The volume per atom and band gap of crystals of space group R-3m that contain oxygen

For 13 crystals of space group R-3m that contain oxygen, the volume per atom and band gap come from calculations with rSCAN in VASP. The table collects them.

```
crystal	volume per atom (Å³)	band gap (eV)
LiCoO2	7.921	1.808
MgZnO2	9.459	3.389
ZrTiO4	10.093	2.099
ZrGeO4	10.014	2.006
CrAuO2	12.021	1.198
ZrHfO4	10.774	3.963
LiAlO2	7.931	7.595
CrAgO2	11.966	1.305
MgTi4O8	11.205	0.000
NaScO2	11.609	4.545
KLaO2	18.462	4.236
InAgO2	14.758	0.722
K2MgC2O6	11.849	4.773
```

KLaO2 has the largest volume per atom in the table, 18.462 Å³. LiCoO2 has the smallest, 7.921 Å³. Across these crystals, the volume per atom says little about the band gap.